Calculated surface energy and mean nearest-neighbour distance of films with (100) faces that contain ruthenium

Included here are 8 films with (100) faces that contain ruthenium, each with its surface energy and mean nearest-neighbour distance. The calculations were carried out in UPET 0.3.1 at the PET-OMAD-S level.

| crystal | crystal structure | film | surface energy (J/m²) | mean nearest-neighbour distance (Å) |
|---|---|---|---|---|
| Rh4Ru3(100) | C2/m | 13.4 Å | 2.81 | 2.5968 |
| NbAl2Ru(100) | I-4m2 | 7.9 Å | 1.93 | 2.5859 |
| RuSb2(100) | Pnnm | 15.0 Å | 1.75 | 2.5768 |
| LaRuSi3(100) | I4mm | 4.3 Å | 1.25 | 2.5035 |
| CuAgRu(100) | I4mm | 3.9 Å | 1.75 | 2.4783 |
| LuRu2Si2(100) | I4/mmm | 4.2 Å | 2.20 | 2.4459 |
| IrRu3(100) | Imm2 | 4.0 Å | 3.47 | 2.4435 |
| RuO2(100) | rutile | 4.5 Å | 1.81 | 1.8867 |

The largest mean nearest-neighbour distance in the table belongs to Rh4Ru3(100) (2.5968 Å), and the smallest to RuO2(100) (1.8867 Å). Across these entries, surface energy does not follow mean nearest-neighbour distance in any obvious way. Although their mean nearest-neighbour distance is almost identical, 2.4459 Å for LuRu2Si2(100) and 2.4435 Å for IrRu3(100), the two differ markedly in surface energy: 2.20 J/m² against 3.47 J/m².